The table below lists the outward shift of the neighbours, maximum shift of a host atom and gap between filled and empty levels of 12 point defects in crystals that contain silicon, all calculated with r2SCAN in the unnamed code.

| crystal | crystal structure | defect | mean outward shift of neighbours (Å) | max. shift of a host atom (Å) | gap between filled and empty levels (eV) |
|---|---|---|---|---|---|
| SiGe | zinc blende | Si-on-Ge antisite, cell of 32 atoms | −0.034 | 0.03 | 0.792 |
| Si3GeO8 | P2/m | Si-on-Ge antisite, cell of 48 atoms | −0.070 | 0.08 | 4.984 |
| SiGe2Sn | P-4m2 | Ge-on-Sn antisite, cell of 32 atoms | −0.131 | 0.13 | 0.304 |
| SiGe2SnO8 | P1 | Si-on-Ge antisite (site 1 of 2), cell of 36 atoms | −0.125 | 0.17 | 4.123 |
| Si3Ge4Sn | P-43m | Sn-on-Si antisite, cell of 32 atoms | 0.176 | 0.18 | 0.498 |
| Si9Ge | Cm | Si vacancy (site 9 of 9), cell of 29 atoms | −0.134 | 0.20 | 0.000 |
| Si2Ge3SnN8 | Pm | Sn-on-Ge antisite (site 1 of 3), cell of 42 atoms | 0.148 | 0.25 | 2.719 |
| Si11Ge3 | Cm | Si vacancy (site 9 of 11), cell of 55 atoms | −0.237 | 0.32 | 0.000 |
| SiGe9 | R3m | Ge vacancy (site 5 of 9), cell of 29 atoms | −0.311 | 0.42 | 0.000 |
| Si3Ge5Sn2 | Imm2 | Sn vacancy, cell of 29 atoms | −0.400 | 0.59 | 0.000 |
| HfSiC2 | P6_3mc | Si-on-C antisite (next to 1 Hf and 3 Si), +0.8% biaxial strain in the (0001) plane, cell of 32 atoms | 0.285 | 0.71 | 0.967 |
| SiGe4 | Imm2 | Si vacancy, cell of 29 atoms | −0.517 | 1.91 | 0.000 |

One trend stands out: when the gap between filled and empty levels is larger, the outward shift of the neighbours is in most cases larger too. Exceptions do occur, such as the Si-on-Ge antisite in SiGe2SnO8 compared with the Sn-on-Si antisite in Si3Ge4Sn. With 4.123 eV against 0.498 eV, the Si-on-Ge antisite in SiGe2SnO8 has the larger gap between filled and empty levels, but its outward shift of the neighbours (−0.125 Å) is smaller than that of the Sn-on-Si antisite in Si3Ge4Sn (0.176 Å).